## Calculated density, mean nearest-neighbour distance, maximum zone-centre phonon frequency without LO shift and minimum optical phonon frequency for crystals that contain indium

This covers 18 crystals that contain indium. The density, mean nearest-neighbour distance, maximum zone-centre phonon frequency without LO shift and minimum optical phonon frequency in the table were all obtained from PET-OMat-S+D3(BJ) calculations in UPET 0.3.1.

| crystal | structure | density (g/cm³) | mean nearest-neighbour distance (Å) | max. phonon at Γ, no LO shift (cm⁻¹) | min. optical phonon at Γ (cm⁻¹) |
|---|---|---|---|---|---|
| GaInTe2 | P-3m1 | 5.61 | 2.70 | 239.6 | 18.6 |
| InSb3Te3Se3 | R3m | 6.39 | 2.91 | 190.7 | 21.8 |
| In8Te2Se3S3 | Cm | 5.25 | 2.64 | 271.8 | 26.6 |
| In4TeSe2S | Pm | 5.33 | 2.64 | 268.7 | 34.1 |
| Ga2InSe3 | Cm | 5.22 | 2.52 | 285.6 | 37.5 |
| MgInSe2I | P2/m | 5.01 | 2.68 | 302.8 | 38.3 |
| LiInNCl | R3m | 4.60 | 2.29 | 471.9 | 38.5 |
| AlIn2Sb3 | Imm2 | 5.23 | 2.72 | 300.5 | 38.9 |
| Ga5InP6 | P3m1 | 4.26 | 2.38 | 387.6 | 40.6 |
| InBiSe3 | C2/m | 7.01 | 2.77 | 192.3 | 41.1 |
| InSbS | C2/m | 5.30 | 2.64 | 268.7 | 44.9 |
| AlIn2As3 | Imm2 | 5.04 | 2.52 | 341.7 | 50.5 |
| Ga5InSe4S2 | Cm | 4.80 | 2.43 | 317.3 | 50.5 |
| Ga3In2N5 | R3m | 6.41 | 1.99 | 693.6 | 60.9 |
| Sc2GaIn2N5 | R3m | 6.64 | 2.24 | 630.9 | 74.9 |
| InAgO2 | R-3m | 7.05 | 2.11 | 583.2 | 77.9 |
| AlInP2 | P-4m2 | 3.73 | 2.42 | 418.9 | 90.1 |
| Ti2InNi2P | R3m | 6.56 | 2.36 | 335.2 | 125.6 |

As a rule, a higher minimum optical phonon frequency goes along with a higher maximum zone-centre phonon frequency without LO shift in this table, though it doesn't hold for every pair. One exception is InBiSe3 compared with Ga2InSe3: the minimum optical phonon frequency of InBiSe3 is higher (41.1 cm⁻¹ against 37.5 cm⁻¹), but its maximum zone-centre phonon frequency without LO shift is lower, at 192.3 cm⁻¹ against 285.6 cm⁻¹. A further case is Ga5InSe4S2 versus LiInNCl: with 50.5 cm⁻¹ against 38.5 cm⁻¹, Ga5InSe4S2 has a higher minimum optical phonon frequency, but with 317.3 cm⁻¹ against 471.9 cm⁻¹, its maximum zone-centre phonon frequency without LO shift is lower.